**Crystals of space group C2/m: volume per atom and shear modulus**

For 9 crystals of space group C2/m, the table gives volume per atom and shear modulus. The values come from r2SCAN+D3(BJ) calculations that I run in the unnamed plane-wave code. The mean atomic mass is not a calculated result. It follows from the formula alone.

| crystal | mean atomic mass (u) | volume per atom (Å³) | shear modulus (GPa) |
|---|---|---|---|
| CaMgH4O4 | 13.24 | 9.2 | 32 |
| La2AlGaO6 | 47.05 | 11.2 | 60 |
| NbMoS4 | 52.85 | 18.7 | 34 |
| MgCdCl4 | 46.42 | 23.5 | 12 |
| P2Te3 | 88.95 | 25.8 | 24 |
| TiSn2Te2S4 | 74.30 | 25.9 | 17 |
| LiAsBr4 | 66.91 | 26.4 | 10 |
| Hg3Sb2S2Cl8 | 79.53 | 26.6 | 11 |
| Hg3Bi2S2Cl8 | 91.16 | 26.7 | 12 |

The shear modulus ranges from 10 GPa for LiAsBr4 up to 60 GPa for La2AlGaO6. I see a tendency for the shear modulus to be lower in crystals whose volume per atom is larger. Against this tendency, Hg3Bi2S2Cl8 has a larger volume per atom than LiAsBr4 (26.7 Å³ against 26.4 Å³) and yet a higher shear modulus (12 GPa against 10 GPa).